Lithium-doped crystals: change in volume per atom and distance to the site's neighbours

The table lists the change in volume per atom and distance to the site's neighbours of 9 lithium-doped crystals, calculated with r2SCAN in VASP 6.6.1.

| crystal | crystal structure | defect | change in volume (%) | mean distance to neighbours (Å) |
|---|---|---|---|---|
| Na2O | antifluorite | Li-doped, cell of 48 atoms | -1.21 | 2.26 |
| Mg2Sc | P6_3/mmc | Li-doped, cell of 24 atoms | -0.39 | 3.22 |
| NaMo3Se3 | P6_3/m | Li-doped, cell of 28 atoms | -0.06 | 3.42 |
| ZnO | wurtzite | Li-doped, cell of 36 atoms | -1.04 | 1.97 |
| Mo | bcc | Li-doped, cell of 32 atoms | -0.64 | 2.75 |
| Ti3Au | Pm-3n | Li-doped, cell of 32 atoms | 0.25 | 2.87 |
| NaIO4 | I4_1/a | Li-doped, cell of 24 atoms | -1.51 | 2.54 |
| CdTe | zinc blende | Li-doped, cell of 32 atoms | -1.14 | 2.74 |
| Na3BiO4 | P2/c | Li-doped, cell of 32 atoms | -1.57 | 2.35 |

The distance to the site's neighbours mostly follows the change in volume per atom. A crystal whose change in volume per atom is larger usually also has a larger distance to the site's neighbours. Li-doped ZnO goes against this tendency. Its change in volume per atom is larger than that of Li-doped NaIO4 (-1.04 % against -1.51 %), yet its distance to the site's neighbours is smaller (1.97 Å against 2.54 Å).